For 6 crystals that contain manganese, the net spin moments per atom were calculated with r2SCAN in VASP and are given in the table. Before these calculations, the structures were relaxed with PBE+U. The mean atomic mass follows from the chemical formula alone.

<table>
<tr><th>crystal</th><th>mean atomic mass (u)</th><th>net moment per atom (μB)</th></tr>
<tr><td>Lu2Mn2O5 (Pbam)</td><td>59.98</td><td>0.000</td></tr>
<tr><td>Ba2MnFeO5 (Fmmm)</td><td>51.72</td><td>0.084</td></tr>
<tr><td>RbMnAsO4 (Pnma)</td><td>39.90</td><td>0.000</td></tr>
<tr><td>NaMn2O4 (Pnma)</td><td>28.12</td><td>1.000</td></tr>
<tr><td>LiMnAsO5 (P-1)</td><td>27.10</td><td>0.374</td></tr>
<tr><td>NaMnF3 (Pnma)</td><td>26.98</td><td>0.000</td></tr>
</table>

Sorting by the mean atomic mass gives no clear order in the net spin moment per atom.